# Maximum shift of a host atom, outward shift of the neighbours and defect formation energy of indium vacancies

The table lists the maximum shift of a host atom, outward shift of the neighbours and defect formation energy of 12 indium vacancies, calculated with PBE in VASP.

| crystal | crystal structure | defect | max. shift of a host atom (Å) | mean outward shift of neighbours (Å) | defect formation energy (eV) |
|---|---|---|---|---|---|
| AlIn2N3 | P3m1 | In vacancy (site 2 of 4), cell of 35 atoms | 0.25 | 0.15 | 6.09 |
| InAlN2 | P3m1 | In vacancy (site 1 of 3), cell of 35 atoms | 0.13 | 0.10 | 5.81 |
| Al2GaInP4 | P-42m | In vacancy, cell of 31 atoms | 0.15 | -0.15 | 4.15 |
| ScInN2 | Amm2 | In vacancy (site 3 of 3), cell of 23 atoms | 0.13 | 0.11 | 4.11 |
| Sc4AlIn2N7 | R3m | In vacancy (site 2 of 2), cell of 41 atoms | 0.18 | 0.13 | 3.93 |
| AlInAs2 | R3m | In vacancy, cell of 27 atoms | 0.47 | -0.32 | 3.01 |
| In6Sb5As | P-4m2 | In vacancy (site 1 of 3), cell of 23 atoms | 0.38 | -0.27 | 2.74 |
| AlInAsP | R3m | In vacancy, cell of 27 atoms | 0.53 | -0.36 | 2.67 |
| GaIn3Sb2As2 | R3m | In vacancy (next to 3 As and 1 Sb), cell of 31 atoms | 0.57 | -0.32 | 2.62 |
| GaInSb2 | P3m1 | In vacancy, cell of 35 atoms | 0.48 | -0.44 | 1.84 |
| Sc2In | P6_3/mmc | In vacancy, cell of 35 atoms | 1.31 | -0.19 | 0.97 |
| In2Au | P4/nmm | In vacancy (next to 5 Au and 8 In), cell of 23 atoms | 0.35 | -0.12 | 0.56 |

Crystals with a larger outward shift of the neighbours mostly have a smaller maximum shift of a host atom. The In vacancy in AlIn2N3 and the In vacancy in InAlN2 go against this tendency. The In vacancy in AlIn2N3 has the larger outward shift of the neighbours (0.15 Å against 0.10 Å), yet its maximum shift of a host atom is larger: 0.25 Å against 0.13 Å. Likewise, the maximum shift of a host atom of the In vacancy in Sc2In is larger than that of the In vacancy in GaInSb2 (1.31 Å against 0.48 Å), even though the In vacancy in Sc2In has the larger outward shift of the neighbours, -0.19 Å against -0.44 Å. Defect energies are given for neutral defects, with atoms exchanged with the pure elements.